Below are the density of states near the Fermi level, maximum atomic spin moment and degree of spin polarisation near the Fermi level for 11 crystals that contain rhodium, calculated with PBEsol as implemented in FLEUR MaX-R8.1. These calculations start from structures that had already been relaxed with PBE.

| crystal | structure | DOS within 0.2 eV of the Fermi level (states/eV per atom) | max. spin moment of an atom (μB) | degree of spin polarisation (%) |
|---|---|---|---|---|
| Al2CoRh | P4/mmm | 0.4 | 0.17 | 15.53 |
| Sr2RhO4 | I4/mmm | 0.5 | 0.61 | 39.50 |
| Fe5CoRh4 | P4/m | 0.9 | 3.19 | 74.81 |
| Fe5CuRh4 | P4/m | 1.0 | 3.18 | 76.32 |
| CeIn5Rh | P4/mmm | 1.0 | 0.64 | 46.30 |
| Fe5Rh4Ir | P4/m | 1.0 | 3.23 | 72.54 |
| Co3Rh | Cmmm | 1.3 | 1.90 | 57.13 |
| CoRh | P-3m1 | 1.4 | 1.81 | 20.79 |
| MnCoRh6 | P-6m2 | 1.4 | 2.92 | 18.63 |
| CoRh | CsCl type | 1.5 | 2.15 | 73.11 |
| CoRh | C2/m | 1.6 | 1.76 | 5.83 |

In this table the density of states near the Fermi level and the maximum atomic spin moment show no clear relation to each other. For the 7 crystals that contain cobalt, the mean density of states near the Fermi level is 1.2 states/eV per atom. The rest of the table averages 0.9 states/eV per atom. The density of states near the Fermi level spans from 0.4 states/eV per atom for Al2CoRh up to 1.6 states/eV per atom for CoRh (C2/m).